# Distance to the site's neighbours, substitution energy and change in volume per atom of point defects in crystals that contain hafnium

Let us work through a set of 10 point defects in crystals that contain hafnium. Their distance to the site's neighbours, substitution energy and change in volume per atom were calculated with SevenNet at the SevenNet-0+D3(BJ) level and are listed below.

| crystal | crystal structure | defect | mean distance to neighbours (Å) | substitution energy (eV) | change in volume (%) |
|---|---|---|---|---|---|
| HfO2 | CdI2 type | F-doped, cell of 27 atoms | 2.316 | 0.788 | 2.13 |
| HfSn3O8 | C2/m | F-doped, cell of 24 atoms | 2.202 | 0.481 | 2.24 |
| HfNb3O6 | R-3 | As-doped, cell of 40 atoms | 2.511 | 5.806 | 2.30 |
| Hf3N4 | I-43d | Y-doped, cell of 28 atoms | 2.403 | 1.415 | 1.87 |
| Hf3SeS5 | P3m1 | Nb-doped, cell of 36 atoms | 2.500 | 2.252 | −1.16 |
| HfSnSe2S2 | P3m1 | N-doped, cell of 24 atoms | 2.085 | 1.210 | −1.14 |
| HfTi3O8 | P2 | Nb-doped, cell of 24 atoms | 2.037 | 1.736 | 1.86 |
| HfS2 | CdI2 type | Cl-doped, cell of 27 atoms | 2.636 | −0.650 | −0.46 |
| HfSn3SeS7 | R3m | Ga-doped, cell of 48 atoms | 2.506 | 0.047 | −0.79 |
| Hf2SiGeO8 | I-4 | In-doped, cell of 24 atoms | 2.288 | 8.078 | 2.09 |

Of all the crystals listed, Cl-doped HfS2 has the largest distance to the site's neighbours, 2.636 Å, while Nb-doped HfTi3O8 has the smallest, 2.037 Å. In this set of crystals, knowing the distance to the site's neighbours tells us little about the substitution energy. Look at As-doped HfNb3O6 next to Nb-doped Hf3SeS5: a distance to the site's neighbours of 2.511 Å against 2.500 Å is hardly a difference, but a substitution energy of 5.806 eV against 2.252 eV clearly is.

All defects here are neutral. Their energies refer to atoms exchanged with the pure elements.